For each of 11 titanium vacancies, the following table gives the maximum shift of a host atom and outward shift of the neighbours as calculated with MACE-MPA-0 in MACE.

```json
[
  {"crystal": "TiFeO3", "crystal structure": "R3c", "defect": "Ti vacancy, cell of 39 atoms", "max. shift of a host atom (Å)": 0.37, "mean outward shift of neighbours (Å)": 0.271},
  {"crystal": "Ti3VO8", "crystal structure": "Cmmm", "defect": "Ti vacancy (site 1 of 2), cell of 23 atoms", "max. shift of a host atom (Å)": 0.33, "mean outward shift of neighbours (Å)": 0.145},
  {"crystal": "Sr5ZrTi4O15", "crystal structure": "R-3m", "defect": "Ti vacancy (site 1 of 2), cell of 24 atoms", "max. shift of a host atom (Å)": 0.28, "mean outward shift of neighbours (Å)": 0.081},
  {"crystal": "TiVO4", "crystal structure": "Cmmm", "defect": "Ti vacancy, cell of 23 atoms", "max. shift of a host atom (Å)": 0.25, "mean outward shift of neighbours (Å)": 0.194},
  {"crystal": "BaSrTi2O6", "crystal structure": "P4mm", "defect": "Ti vacancy (5-fold site), cell of 29 atoms", "max. shift of a host atom (Å)": 0.21, "mean outward shift of neighbours (Å)": 0.110},
  {"crystal": "TiSi", "crystal structure": "Pnma", "defect": "Ti vacancy, cell of 31 atoms", "max. shift of a host atom (Å)": 0.17, "mean outward shift of neighbours (Å)": -0.098},
  {"crystal": "Zr2Ti3", "crystal structure": "Cm", "defect": "Ti vacancy (site 4 of 6), cell of 29 atoms", "max. shift of a host atom (Å)": 0.13, "mean outward shift of neighbours (Å)": 0.007},
  {"crystal": "TiB", "crystal structure": "Pnma", "defect": "Ti vacancy, cell of 31 atoms", "max. shift of a host atom (Å)": 0.10, "mean outward shift of neighbours (Å)": 0.016},
  {"crystal": "TiO2", "crystal structure": "Fd-3m", "defect": "Ti vacancy, cell of 23 atoms", "max. shift of a host atom (Å)": 0.08, "mean outward shift of neighbours (Å)": -0.082},
  {"crystal": "TiTa3C4", "crystal structure": "Pm-3m", "defect": "Ti vacancy, cell of 31 atoms", "max. shift of a host atom (Å)": 0.06, "mean outward shift of neighbours (Å)": 0.059},
  {"crystal": "TiB2", "crystal structure": "P6/mmm", "defect": "Ti vacancy, cell of 23 atoms", "max. shift of a host atom (Å)": 0.02, "mean outward shift of neighbours (Å)": -0.022}
]
```

Crystals with a larger outward shift of the neighbours tend to have a larger maximum shift of a host atom as well. This does not hold for the Ti vacancy in TiTa3C4 compared with the Ti vacancy in TiSi. With a larger outward shift of the neighbours, 0.059 Å versus −0.098 Å, the Ti vacancy in TiTa3C4 nonetheless has a smaller maximum shift of a host atom, 0.06 Å versus 0.17 Å. A mean maximum shift of a host atom of 0.25 Å is found for the 6 entries that contain oxygen, while the remaining entries give 0.10 Å.